Data set: volume per atom and effective hole mass of crystals of space group P1 that contain oxygen

Here we report the volume per atom and effective hole mass for 14 crystals of space group P1 that contain oxygen, all calculated with PBEsol using the unnamed plane-wave code.

| crystal | volume per atom (Å³) | hole mass (mₑ) |
|---|---|---|
| Ge3Se5O | 24.383 | 0.88 |
| MgZnSn6O8 | 17.145 | 1.05 |
| TaVMoO8 | 13.340 | 1.79 |
| Y2TaNbO8 | 11.732 | 1.83 |
| ScInSiGeO7 | 12.206 | 2.01 |
| TaNb5O15 | 12.705 | 2.04 |
| ZrHf2Si3O12 | 15.532 | 2.46 |
| Ba3SrMo4O16 | 15.858 | 3.20 |
| Ta3NbO10 | 11.973 | 3.94 |
| Ta3VO10 | 11.517 | 3.94 |
| ScGa2InO6 | 11.975 | 4.09 |
| Sc3AlGa4O12 | 11.261 | 4.26 |
| TaNb3O10 | 11.992 | 4.27 |
| Sc2AlGa4InO12 | 11.422 | 5.10 |

The table's largest volume per atom belongs to Ge3Se5O (24.383 Å³), its smallest to Sc3AlGa4O12 (11.261 Å³). The data show a tendency for the effective hole mass to fall as the volume per atom rises, so crystals with a larger volume per atom mostly show a smaller effective hole mass. Ba3SrMo4O16 breaks the pattern relative to Y2TaNbO8. Its volume per atom is larger (15.858 Å³ against 11.732 Å³), while its effective hole mass is larger (3.20 mₑ against 1.83 mₑ). TaNb3O10 also breaks the tendency: its volume per atom of 11.992 Å³ is larger than the 11.517 Å³ of Ta3VO10, yet its effective hole mass of 4.27 mₑ is larger than the 3.94 mₑ of Ta3VO10.